We report distance to the site's neighbours and density of states near the Fermi level of 9 point defects in crystals that contain selenium, all computed with PBE+D3(BJ) using GPAW.

| crystal | crystal structure | defect | mean distance to neighbours (Å) | DOS within 0.4 eV of the Fermi level (states/eV per atom) |
|---|---|---|---|---|
| Ta3NbSe8 | P-6m2 | 4.17% I | 2.81 | 0.522 |
| NbMoSe4 | P-6m2 | Ta-doped, cell of 24 atoms | 2.57 | 0.508 |
| NbWSe2S2 | P3m1 | Fe-doped, cell of 24 atoms | 2.41 | 0.503 |
| VMoSe3S | P3m1 | 8.33% P, −1% biaxial strain in the (0001) plane | 2.40 | 0.466 |
| NbInTe2Se2 | P2/m | 25% I | 3.02 | 0.447 |
| TiSe2 | CdI2 type | 25% P | 2.48 | 0.438 |
| TaMoSe3S | P3m1 | 8.33% P | 2.46 | 0.389 |
| TaMoSe2S2 | P3m1 | Te-doped, cell of 24 atoms | 2.71 | 0.357 |
| ZrHfTe2Se2 | P3m1 | Ta-doped, cell of 24 atoms | 2.72 | 0.312 |

Here the distance to the site's neighbours does not follow the density of states near the Fermi level in any evident way. The distance to the site's neighbours is largest for NbInTe2Se2 with 25% I, at 3.02 Å, and smallest for VMoSe3S with 8.33% P, at 2.40 Å.